Here we give the density and volume per atom of 10 crystals with the rock-salt structure. The values come from HSE06 calculations in the unnamed code. The mean atomic mass needs no calculation. The formula fixes it.

| crystal | mean atomic mass (u) | density (g/cm³) | volume per atom (Å³) |
|---|---|---|---|
| VC | 31 | 6.03 | 8.7 |
| NbB | 52 | 7.14 | 12.1 |
| InN | 64 | 8.57 | 12.5 |
| NiS | 45 | 5.86 | 12.9 |
| HgO | 108 | 12.64 | 14.2 |
| PbO | 112 | 10.53 | 17.6 |
| InS | 73 | 5.46 | 22.3 |
| PbS | 120 | 7.47 | 26.6 |
| PbSe | 143 | 8.09 | 29.4 |
| PbTe | 167 | 8.03 | 34.6 |

The table shows a trend. When the mean atomic mass is higher, the volume per atom is mostly larger too. Compare NbB and NiS: mean atomic mass 52 u and 45 u, volume per atom 12.1 Å³ and 12.9 Å³. Here the crystal with the higher mean atomic mass has the smaller volume per atom, against the trend. Split the table in two. The 4 crystals that contain lead have a mean volume per atom of 27.1 Å³. The remaining ones average 13.8 Å³.